**Table of density of states near the Fermi level and change in volume per atom for point defects in crystals that contain germanium**

11 point defects in crystals that contain germanium listed. Their density of states near the Fermi level and change in volume per atom were calculated with PBEsol, run in GPAW.

| crystal | crystal structure | defect | DOS within 0.4 eV of the Fermi level (states/eV per atom) | change in volume (%) |
|---|---|---|---|---|
| SnGeSiC | R3m | In-doped, cell of 28 atoms | 0.13 | 1.81 |
| Si3Ge5Sn3C | P3m1 | Sb-doped, cell of 36 atoms | 0.18 | 1.65 |
| Pt2Ir2Si3Ge | Pm | 16.7% As | 0.20 | 1.38 |
| Ge7C | P3m1 | In-doped, cell of 32 atoms | 0.16 | 1.26 |
| Si5Ge3Sn3C5 | Pm | 10% B | 0.14 | 0.93 |
| Ca2Cd6SiGe | P4mm | 16.7% In | 0.38 | 0.83 |
| SiGe | Iba2 | 6.25% As | 0.22 | 0.71 |
| SiGe2Sn | P6_3mc | 25% Nb, +0.8% biaxial strain in the (0001) plane | 0.28 | -0.25 |
| BaPtGe | P2_13 | 25% K | 0.41 | -0.34 |
| Si4GeC | P3m1 | P-doped, cell of 24 atoms | 0.17 | -0.66 |
| GeSn | wurtzite | Ga-doped, cell of 36 atoms | 0.11 | -1.26 |

Change in volume per atom runs from -1.26 % for Ga-doped GeSn up to 1.81 % for In-doped SnGeSiC. Change in volume per atom shows no clear dependence on density of states near the Fermi level in these rows. The 8 crystals that contain silicon average 0.80 % in change in volume per atom. The others average -0.11 %.